For each of 7 films that contain magnesium, the table gives ionisation energy, electron affinity and minimum direct gap. The values come from calculations with PBE, carried out in CP2K.

```
crystal,crystal structure,film,ionisation energy (eV),electron affinity (eV),minimum direct gap (eV)
MgF2(001),rutile,6.2 Å,8.280,2.0,6.2
Mg2Zn2HF7(100),–,"13 Å, H at the surface",6.241,4.0,3.4
Mg4TeSe3(11-20),R3m,4.3 Å,6.021,3.3,2.9
MgSiN2(11-20),P3m1,9.3 Å,4.817,3.2,1.7
Mg2ZnSi3N6(010),Cm,9.2 Å,4.862,3.4,1.4
MgCd2O3(11-20),P3m1,5.2 Å,5.419,4.2,1.3
Mg5Zn2O7(110),–,"10 Å, Zn at the surface",5.646,4.5,1.2
```

Across the table, the minimum direct gap ranges from 1.2 eV for Mg5Zn2O7(110) to 6.2 eV for MgF2(001). A larger electron affinity mostly goes with a smaller minimum direct gap in this set. An exception is Mg2Zn2HF7(100): its electron affinity is larger than that of MgSiN2(11-20) (4.0 eV against 3.2 eV), but its minimum direct gap is larger (3.4 eV against 1.7 eV).